### Table of ionisation energy and minimum direct gap for films with (110) faces

The table below gives the ionisation energy and minimum direct gap of 9 films with (110) faces, as calculated with HSE06+D3(BJ) in VASP 6.6.1. Before these calculations, the structures were relaxed with r2SCAN.

```
crystal       crystal structure    film  ionisation energy (eV)  minimum direct gap (eV)
Li2ClF(110)              P4/mmm  21.2 Å                   8.557                     7.65
MgO(110)            zinc blende  21.2 Å                   6.657                     4.73
CdO(110)            zinc blende   9.0 Å                   6.494                     1.60
RbKIBr(110)              P4/mmm  10.4 Å                   6.479                     5.07
LiGe2N3(110)             Cmc2_1   4.8 Å                   6.131                     3.42
CdGeAs2(110)              I-42d   6.3 Å                   5.541                     1.07
BeSnAs2(110)              I-42d  15.8 Å                   5.277                     1.34
InAs(110)           zinc blende  10.7 Å                   5.235                     1.29
Ca2AuN(110)                Cmcm  10.3 Å                   2.670                     0.41
```

The highest ionisation energy in the table is found for Li2ClF(110) (8.557 eV), and the lowest for Ca2AuN(110) (2.670 eV). The minimum direct gap and the ionisation energy broadly rise together: the crystals with a larger minimum direct gap mostly have a higher ionisation energy. An exception is seen with RbKIBr(110) and MgO(110): RbKIBr(110) has the larger minimum direct gap (5.07 eV against 4.73 eV), yet its ionisation energy (6.479 eV) is lower than that of MgO(110) (6.657 eV).